# Table of outward shift of the neighbours and defect formation energy for point defects in crystals that contain sulfur

In the table, 10 point defects in crystals that contain sulfur are listed together with their outward shift of the neighbours and defect formation energy, obtained from PBEsol calculations performed in the unnamed code.

| crystal | crystal structure | defect | mean outward shift of neighbours (Å) | defect formation energy (eV) |
|---|---|---|---|---|
| ZnCuS2 | P3m1 | Zn-on-Cu antisite, +2% biaxial strain in the (0001) plane, cell of 36 atoms | 0.07 | -1.28 |
| MgCd5S6 | P3m1 | Cd-on-Mg antisite, cell of 48 atoms | 0.06 | 1.55 |
| Zn5Te3S2 | R3m | Zn vacancy (site 2 of 5), cell of 29 atoms | -0.26 | 1.68 |
| Ba2CuHgS4 | P4/mmm | Hg-on-S antisite (5-fold site), cell of 32 atoms | 0.00 | 1.76 |
| Cd5HgS6 | P3m1 | S vacancy (site 2 of 6), cell of 35 atoms | -0.42 | 2.76 |
| Zn2Cd3TeS4 | I-4m2 | Te-on-Zn antisite, cell of 30 atoms | 0.34 | 2.94 |
| SnS2 | – | S-on-Sn antisite, sheet, cell of 36 atoms | -0.12 | 3.34 |
| Hf2SeS3 | – | S vacancy (site 1 of 3), sheet, cell of 35 atoms | 0.40 | 3.44 |
| Zn2SeS | P3m1 | S vacancy, cell of 35 atoms | -0.25 | 3.82 |
| Zn5Cd2Se2S5 | R3m | Zn vacancy (site 1 of 5), cell of 41 atoms | -0.02 | 3.94 |

When the outward shift of the neighbours is compared with the defect formation energy across the table, no systematic trend emerges. Of the crystals listed, the S vacancy in Hf2SeS3 has the largest outward shift of the neighbours, 0.40 Å, and the S vacancy in Cd5HgS6 has the smallest outward shift of the neighbours, -0.42 Å.